Calculation setup: HSE06, code Quantum ESPRESSO. The table gives band gap and electron affinity for 7 films with (010) faces. The input structures are PBEsol-relaxed.

| crystal | crystal structure | film | band gap (eV) | electron affinity (eV) |
|---|---|---|---|---|
| CsI3(010) | Pnma | 10.2 Å | 2.638 | 3.53 |
| LiC(010) | Immm | 12.0 Å | 3.999 | 3.15 |
| TiO2(010) | P2_1/c | 4.9 Å | 4.431 | 3.28 |
| KIO3(010) | P2_1/m | 9.6 Å | 4.581 | 2.65 |
| K2SCl2O5(010) | – | 11 Å, S at the surface | 4.709 | 2.35 |
| ZrO2(010) | Pnma | 4.0 Å | 6.144 | 2.29 |
| KClO3(010) | – | 11 Å, O at the surface | 6.891 | 0.95 |

Electron affinity ranges from 0.95 eV for KClO3(010) to 3.53 eV for CsI3(010). Crystals with a larger electron affinity tend to have a smaller band gap, though not without exceptions. TiO2(010) goes against this: its electron affinity is larger than that of LiC(010) (3.28 eV against 3.15 eV), yet its band gap is larger (4.431 eV against 3.999 eV). For the 3 entries that contain potassium, the average electron affinity comes to 1.98 eV, and for the remainder to 3.06 eV.